Gallium-doped crystals that contain silicon: distance to the site's neighbours, change in volume per atom and substitution energy

The table lists the distance to the site's neighbours, change in volume per atom and substitution energy of 20 gallium-doped crystals that contain silicon, all calculated with MACE-MPA-0 in MACE 0.3.16.

```
crystal    crystal structure                                                             defect  mean distance to neighbours (Å)  change in volume (%)  substitution energy (eV)
RuSi                   P2_13                                         Ga-doped, cell of 32 atoms                           2.7403                  0.77                     0.688
Si4Ge5Sn                  Cm                                         Ga-doped, cell of 30 atoms                           2.4517                  0.56                    -0.042
ZrSiC2                   R3m                                         Ga-doped, cell of 28 atoms                           2.2403                  1.32                     0.395
HfSi2SnO8              I-4m2                                         Ga-doped, cell of 36 atoms                           1.8204                  1.45                     4.395
SiGeN2O                 P2_1                                         Ga-doped, cell of 30 atoms                           1.8863                  1.88                     2.686
Si2GeN4                   P1                                         Ga-doped, cell of 28 atoms                           1.8924                  0.25                     0.321
FeCoSi4                 R-3m                                         Ga-doped, cell of 24 atoms                           2.5189                  3.18                     2.203
SiGe                   P-6m2                                         Ga-doped, cell of 72 atoms                           2.4266                  0.29                     0.259
Si3Ge                   R-3m                                         Ga-doped, cell of 32 atoms                           2.3881                  0.30                     0.329
SiGeO4              P2_12_12                                         Ga-doped, cell of 24 atoms                           1.9678                  0.96                     0.541
TiSiO4                  P321                                         Ga-doped, cell of 36 atoms                           1.8345                  4.52                     4.403
ZnCu2SiS4             Pmn2_1                                         Ga-doped, cell of 32 atoms                           2.3007                  1.13                     0.021
WSiGe                   I4mm                                         Ga-doped, cell of 27 atoms                           2.6931                 -0.09                     0.067
CoSi2                 I4/mmm  Ga-doped, +1% biaxial strain in the (001) plane, cell of 24 atoms                           2.3958                  0.74                     0.512
Zr2HfSiO8                I-4                                         Ga-doped, cell of 48 atoms                           1.8695                  2.17                     4.043
HfPdSi                  Pnma                                         Ga-doped, cell of 24 atoms                           2.7060                  0.74                     0.755
SiO2                P4_12_12                                         Ga-doped, cell of 24 atoms                           1.8311                  3.90                     4.668
Si4Ge3C                  R3m  Ga-doped, +3% biaxial strain in the (111) plane, cell of 32 atoms                           2.1028                  0.74                    -0.071
Si3SnO8                 Immm                                         Ga-doped, cell of 48 atoms                           1.9755                  1.19                     2.458
Si3N4                  I-43d                                         Ga-doped, cell of 28 atoms                           1.9082                  1.66                     2.536
```

In most pairs of crystals, the one with the larger change in volume per atom also has the higher substitution energy. Ga-doped Si4Ge3C and Ga-doped Si2GeN4 go against this tendency. Ga-doped Si4Ge3C has the larger change in volume per atom (0.74 % against 0.25 %), yet its substitution energy, -0.071 eV, is lower than that of Ga-doped Si2GeN4, 0.321 eV. Ga-doped ZrSiC2 and Ga-doped HfPdSi do not follow the tendency either. Ga-doped ZrSiC2 reaches the larger change in volume per atom of the two (1.32 % against 0.74 %), yet its substitution energy (0.395 eV) is lower than that of Ga-doped HfPdSi (0.755 eV). Defect energies are given for neutral defects, with atoms exchanged with the pure elements.